Crystals that contain titanium: formation energy and volume per atom

Below are formation energy and volume per atom for 15 crystals that contain titanium. These are calculated values, obtained with SevenNet-0 in SevenNet 0.13.0. Unlike the other columns, the mean atomic mass follows directly from the formula.

| crystal | structure | mean atomic mass (u) | formation energy (eV/atom) | volume per atom (Å³) |
|---|---|---|---|---|
| TiRuO4 | Cmmm | 35.49 | −1.98 | 10.8 |
| Ti2TaNbB8 | Pmmm | 38.01 | −0.95 | 8.9 |
| ZrTiC2 | P4/mmm | 40.78 | −0.79 | 11.8 |
| Sr2ZrTiO6 | P4/mbm | 41.03 | −3.22 | 13.3 |
| ZrTiN2 | Cm | 41.78 | −1.71 | 11.0 |
| Zr2TiMoSi8 | P2 | 45.91 | −0.57 | 15.2 |
| HfTiGe2O6 | Pmm2 | 46.76 | −2.30 | 13.3 |
| HfTiO4 | R-3m | 48.39 | −3.18 | 10.1 |
| TiSn3S8 | R-3m | 55.04 | −0.62 | 23.4 |
| TiWSi4 | Amm2 | 57.34 | −0.43 | 14.1 |
| TiGe | I-4m2 | 60.25 | −0.35 | 17.0 |
| Hf2TiMoSi8 | P2 | 60.46 | −0.55 | 15.0 |
| TiAu | CsCl type | 122.42 | −0.39 | 17.6 |
| TiW3 | P2/m | 149.85 | −0.21 | 16.1 |
| TiW7 | P2/m | 166.84 | −0.10 | 16.2 |

The formation energy ranges from −3.22 eV/atom for Sr2ZrTiO6 to −0.10 eV/atom for TiW7. The mean atomic mass and the formation energy tend to increase together in this table. An exception: HfTiO4 has a higher mean atomic mass than ZrTiC2 (48.39 u against 40.78 u), yet its formation energy of −3.18 eV/atom is lower than the −0.79 eV/atom of ZrTiC2. The same happens for Sr2ZrTiO6 and TiRuO4. Of the two, Sr2ZrTiO6 has the higher mean atomic mass (41.03 u vs. 35.49 u). Its formation energy is still lower (−3.22 eV/atom vs. −1.98 eV/atom).